The volume per atom and elastic constant C12 in this table rest on calculations with SevenNet-0 in SevenNet 0.13.0 and cover 8 crystals of space group P-3m1.

| crystal | volume per atom (Å³) | C12 (GPa) |
|---|---|---|
| Sc2BN3 | 8.87 | 569 |
| Ni3IrSi2 | 11.71 | 262 |
| CoNiP2 | 11.96 | 259 |
| HfTaIn2Si2 | 19.02 | 171 |
| YScAl2O6 | 11.33 | 130 |
| Ba3HfTi2O9 | 13.67 | 98 |
| CuPdSn2 | 20.03 | 89 |
| Au3Bi2 | 24.98 | 82 |

The table shows a tendency for the elastic constant C12 to be lower when the volume per atom is larger. CoNiP2 runs against this trend. Its volume per atom is larger than that of YScAl2O6 (11.96 Å³ against 11.33 Å³), yet its elastic constant C12 is higher (259 GPa against 130 GPa). Of all entries, Sc2BN3 has the highest elastic constant C12 (569 GPa) and Au3Bi2 the lowest elastic constant C12 (82 GPa).

Whether all of these crystals can be made does not follow from such calculations. Some exist only on paper.